### Results for films that contain lead: minimum direct gap, ionisation energy and electron affinity

Using GPAW at the HSE06@PBE level, we calculated the minimum direct gap, ionisation energy and electron affinity of 7 films that contain lead. The results are tabulated below. These calculations start from structures that had already been relaxed with r2SCAN.

```json
[
  {"crystal": "Ca2PbO4(010)", "crystal structure": "Pbam", "film": "9.7 Å", "minimum direct gap (eV)": 3.2, "ionisation energy (eV)": 6.187, "electron affinity (eV)": 3.27},
  {"crystal": "ZnPbSeS(10-10)", "crystal structure": "P6_3mc", "film": "6.8 Å", "minimum direct gap (eV)": 2.9, "ionisation energy (eV)": 5.912, "electron affinity (eV)": 3.19},
  {"crystal": "CdPbTeS(11-20)", "crystal structure": "R3m", "film": "6.3 Å", "minimum direct gap (eV)": 2.7, "ionisation energy (eV)": 5.449, "electron affinity (eV)": 2.95},
  {"crystal": "CdPb2S3(100)", "crystal structure": "Immm", "film": "8.0 Å", "minimum direct gap (eV)": 2.4, "ionisation energy (eV)": 5.098, "electron affinity (eV)": 3.07},
  {"crystal": "SnPbTeSe(11-20)", "crystal structure": "R3m", "film": "8.8 Å", "minimum direct gap (eV)": 1.4, "ionisation energy (eV)": 4.821, "electron affinity (eV)": 3.52},
  {"crystal": "PbSe(001)", "crystal structure": "rock salt", "film": "12.4 Å", "minimum direct gap (eV)": 1.4, "ionisation energy (eV)": 4.763, "electron affinity (eV)": 3.33},
  {"crystal": "Pb3TeSe2(001)", "crystal structure": "Immm", "film": "19.8 Å", "minimum direct gap (eV)": 0.6, "ionisation energy (eV)": 4.656, "electron affinity (eV)": 4.02}
]
```

Sorting the table by electron affinity shows the minimum direct gap generally decreasing, with some exceptions. Ca2PbO4(010) and CdPbTeS(11-20) go against this tendency. Ca2PbO4(010) has the larger electron affinity (3.27 eV against 2.95 eV), yet its minimum direct gap is larger (3.2 eV against 2.7 eV). For the 3 entries that contain sulfur, the mean electron affinity comes to 3.07 eV. For all other entries it is 3.54 eV.